This table holds calculated values, not measured ones: the mean nearest-neighbour distance, density of states near the Fermi level and density of 9 crystals that contain antimony, obtained with optB86b-vdW in VASP. The column for mean atomic mass needs no calculation. It follows from the formula of each crystal.

| crystal | structure | mean nearest-neighbour distance (Å) | mean atomic mass (u) | DOS within 0.2 eV of the Fermi level (states/eV per atom) | density (g/cm³) |
|---|---|---|---|---|---|
| YSb | rock salt | 3.08 | 105.3 | 0.144 | 5.98 |
| AuSb2 | fluorite | 2.96 | 146.8 | 0.325 | 9.16 |
| NaZnSb | P4/nmm | 2.92 | 70.0 | 0.116 | 4.78 |
| Ag3Sb | P-3m1 | 2.90 | 111.3 | 0.316 | 9.36 |
| ScSb2S4I | P4/mmm | 2.70 | 68.0 | 0.214 | 3.58 |
| MnPtSb | half-Heusler | 2.68 | 123.9 | 0.278 | 10.42 |
| MnPdSb | half-Heusler | 2.67 | 94.4 | 0.283 | 8.01 |
| GaInSbAs | R3m | 2.63 | 95.3 | 0.120 | 5.39 |
| AlInSbP | P3m1 | 2.57 | 73.6 | 0.085 | 4.46 |

On the whole, the density is higher where the density of states near the Fermi level is higher, though not in every case. Compare AuSb2 with MnPtSb. Although AuSb2 has the higher density of states near the Fermi level, 0.325 states/eV per atom against 0.278 states/eV per atom, its density of 9.16 g/cm³ is lower than that of MnPtSb, 10.42 g/cm³. Comparing ScSb2S4I with NaZnSb gives another exception. With 0.214 states/eV per atom against 0.116 states/eV per atom, the density of states near the Fermi level of ScSb2S4I is higher, whereas its density is lower: 3.58 g/cm³ against 4.78 g/cm³. The density of states near the Fermi level ranges from 0.085 states/eV per atom for AlInSbP to 0.325 states/eV per atom for AuSb2.